Calculations with r2SCAN+rVV10 in the unnamed plane-wave code give the volume per atom and shear modulus of the 11 crystals of two elements listed below. The mean atomic mass in the table follows from the formula alone and needs no calculation.

```
crystal    structure  mean atomic mass (u)  volume per atom (Å³)  shear modulus (GPa)
Y2O3            Pbcn                    45                 13.99                 71.9
ZrC      zinc blende                    52                 16.37                 39.9
RuAs2           Pnnm                    84                 16.72                121.8
CaPd5         P6/mmm                    95                 17.65                 57.6
RuSb2           Pnnm                   115                 21.27                 90.7
TaSe2           Pa-3                   113                 21.30                 41.9
SiSn            Imm2                    73                 28.35                 31.7
Bi5Sb3           R3m                   176                 33.89                 20.2
CdI2            R-3m                   122                 35.89                  9.4
CdI2          P6_3mc                   122                 35.90                  9.5
CdI2       CdI2 type                   122                 35.91                  9.2
```

The shear modulus ranges from 9.2 GPa for CdI2 (CdI2 type) to 121.8 GPa for RuAs2. There is a tendency for the shear modulus to be lower in crystals whose volume per atom is larger. Compare RuSb2 with ZrC: a larger volume per atom for RuSb2 (21.27 Å³ against 16.37 Å³) comes with a higher shear modulus (90.7 GPa against 39.9 GPa). Another exception: RuAs2 has a larger volume per atom than Y2O3 (16.72 Å³ against 13.99 Å³), yet its shear modulus is higher, 121.8 GPa compared with 71.9 GPa. Nearly the same volume per atom does not mean the same shear modulus, as RuSb2 (21.27 Å³, 90.7 GPa) and TaSe2 (21.30 Å³, 41.9 GPa) show.